Crystals that contain oxygen: computed effective hole mass and volume per atom

The table below lists the effective hole mass and volume per atom of 11 crystals that contain oxygen, all calculated with LAK in VASP 6.6.1.

| crystal | hole mass (mₑ) | volume per atom (Å³) |
|---|---|---|
| HfO2 (rutile) | 1.97 | 12.619 |
| Bi2SeO2 (I4/mmm) | 0.56 | 19.552 |
| CaPbO3 (I4/mcm) | 1.33 | 14.463 |
| NbPO5 (P4/nmm) | 2.02 | 12.268 |
| BiPO4 (Cmcm) | 0.75 | 13.584 |
| ZnSn2O3 (C2/m) | 1.05 | 17.101 |
| Sr3P2O8 (R-3m) | 2.15 | 12.984 |
| SiGeSn2O8 (C2/m) | 1.44 | 10.413 |
| LuYO3 (P3m1) | 0.96 | 13.505 |
| HfTiPb2O6 (Amm2) | 0.58 | 13.829 |
| TlSbO3 (R-3) | 0.86 | 18.650 |

A tendency can be seen for the effective hole mass to be smaller in crystals whose volume per atom is larger. Compared with BiPO4, ZnSn2O3 has the larger volume per atom (17.101 Å³ against 13.584 Å³). Even so, its effective hole mass is larger: 1.05 mₑ against 0.75 mₑ. Taken on their own, the 3 crystals that contain phosphorus give a mean effective hole mass of 1.64 mₑ, against 1.09 mₑ for the rest. With 2.15 mₑ, Sr3P2O8 shows the largest effective hole mass of the set, whereas Bi2SeO2, at 0.56 mₑ, shows the smallest effective hole mass.